### Crystals of space group P-43m that contain sulfur: Young's modulus, mean nearest-neighbour distance, elastic constant C12 and elastic constant C44

The table below lists the Young's modulus, mean nearest-neighbour distance, elastic constant C12 and elastic constant C44 of 6 crystals of space group P-43m that contain sulfur, as calculated with SevenNet-0 in SevenNet.

| crystal | Young's modulus (GPa) | mean nearest-neighbour distance (Å) | C12 (GPa) | C44 (GPa) |
|---|---|---|---|---|
| Hg4Se3S | 22.61 | 2.655 | 39 | 9.9 |
| ZnCd3S4 | 47.73 | 2.455 | 49 | 25.7 |
| Zn4Se3S | 63.05 | 2.425 | 52 | 33.5 |
| Zn3CdS4 | 69.24 | 2.396 | 55 | 35.7 |
| BeCu3S4 | 57.60 | 2.176 | 89 | 28.8 |
| Mg4Se3S | 47.71 | 2.529 | 41 | 25.6 |

With 2.655 Å, Hg4Se3S shows the largest mean nearest-neighbour distance of the set, while BeCu3S4, with 2.176 Å, shows the smallest. In this table, ranking the crystals by mean nearest-neighbour distance gives precisely the opposite sequence to ranking them by elastic constant C12.